Computed elastic constant C12, elastic constant C13 and maximum zone-centre phonon frequency without LO shift of crystals of space group P3m1 that contain nickel

This table covers 12 crystals of space group P3m1 that contain nickel. Its columns show the elastic constant C12, elastic constant C13 and maximum zone-centre phonon frequency without LO shift. Each value is the result of a calculation with MACE-MPA-0, done in MACE.

```
crystal       C12 (GPa)  C13 (GPa)  max. phonon at Γ, no LO shift (cm⁻¹)
In3NiAg2Au9          91       66.4                                 170.8
NiAuSnSb             75       58.1                                 190.9
In4Ni3Cu3Ag2        127       66.5                                 197.9
Ni2CuSn             122       87.5                                 214.7
CoNiRuGe6            98      103.7                                 221.6
FeCo2Ni             144       97.6                                 242.9
CoNiCu              123       90.8                                 244.9
Co2NiRu             167      102.5                                 249.6
CoNi2Ru             166      110.0                                 252.6
NiPdGe              154      109.9                                 255.7
Co3Ni4Cu            154      101.7                                 274.4
NiPdSi              161      119.0                                 350.9
```

- The maximum zone-centre phonon frequency without LO shift ranges from 170.8 cm⁻¹ for In3NiAg2Au9 up to 350.9 cm⁻¹ for NiPdSi.
- Crystals with a higher elastic constant C13 mostly have a higher maximum zone-centre phonon frequency without LO shift as well. The rule is not strict, though.
- The tendency does not hold for CoNiRuGe6 and CoNiCu. With 103.7 GPa against 90.8 GPa, CoNiRuGe6 has the higher elastic constant C13, but with 221.6 cm⁻¹ against 244.9 cm⁻¹, its maximum zone-centre phonon frequency without LO shift is lower.
- CoNi2Ru and Co3Ni4Cu also go against the trend. CoNi2Ru has the higher elastic constant C13, 110.0 GPa against 101.7 GPa. Yet its maximum zone-centre phonon frequency without LO shift is lower, at 252.6 cm⁻¹ against 274.4 cm⁻¹.